Values of volume per atom, maximum zone-centre phonon frequency without LO shift and minimum optical phonon frequency for 9 crystals that contain gallium are given below. They were computed with the unnamed code using PBEsol.

```
crystal        structure  volume per atom (Å³)  max. phonon at Γ, no LO shift (cm⁻¹)  min. optical phonon at Γ (cm⁻¹)
Sc2GaN3             C2/c                  10.6                                647.14                             98.4
Ca4AlGa3Si4H4       P3m1                  16.5                               1223.83                             90.5
AlGa2Cu3O6          C2/m                  10.6                                720.52                             87.8
Ga2S3               Imm2                  21.3                                393.02                             77.5
Ga4BSb2As3           R3m                  22.8                                537.68                             38.4
AlGa5SbN5           P3m1                  13.6                                759.99                             25.4
NaGa2AgTe4           I-4                  31.7                                204.43                             20.6
GaAuTe2           I4/mcm                  23.2                                194.11                            -70.9
Al4GaP7N12          P3m1                  10.8                               1021.39                           -699.6
```

For the 3 entries that contain nitrogen, the mean volume per atom is 11.7 Å³. It is 21.0 Å³ for all other entries. Maximum zone-centre phonon frequency without LO shift and volume per atom tend to move in opposite directions across the table. Ca4AlGa3Si4H4 departs from the tendency relative to Sc2GaN3: maximum zone-centre phonon frequency without LO shift 1223.83 cm⁻¹ against 647.14 cm⁻¹, volume per atom 16.5 Å³ against 10.6 Å³. Its volume per atom is thus larger although its maximum zone-centre phonon frequency without LO shift is higher. Imaginary phonon frequencies are stored as negative values. If a structure has at least one, it is not stable in the form listed.